The following table holds calculated distance to the site's neighbours and change in volume per atom for 11 point defects in crystals that contain tungsten. UPET 0.3.1 was used with PET-MAD-S 1.6 for all of them.

```
crystal   crystal structure                      defect  mean distance to neighbours (Å)  change in volume (%)
NbW2Mo2                I4mm                      25% Pb                             2.88                  4.12
VWN2                  P-6m2                       25% O                             2.33                  3.74
WMoC                   Pnc2                       25% F                             2.30                  3.69
WMoN2                  P3m1                    12.5% Sn                             2.42                  2.54
HfWC                   P3m1   F-doped, cell of 27 atoms                             2.36                  1.45
WMo3N4                P-3m1   B-doped, cell of 32 atoms                             2.21                  1.07
TiRu2WO8               Cmm2                     3.12% F                             2.14                  0.63
W7Mo                   Pm-3                    12.5% Pb                             2.92                  0.62
Ta3W3N4                P4mm                     12.5% O                             2.22                  0.06
W2C                   P-31m                    16.7% Ti                             2.12                  0.00
Ir3W               P6_3/mmc  Cu-doped, cell of 24 atoms                             2.73                 -0.45
```

The largest distance to the site's neighbours in the table belongs to W7Mo with 12.5% Pb, at 2.92 Å. The smallest belongs to W2C with 16.7% Ti, at 2.12 Å. Compare the change in volume per atom with the distance to the site's neighbours. No clear pattern appears. TiRu2WO8 with 3.12% F and W7Mo with 12.5% Pb have nearly the same change in volume per atom: 0.63 % and 0.62 %. Their distances to the site's neighbours differ clearly: 2.14 Å and 2.92 Å.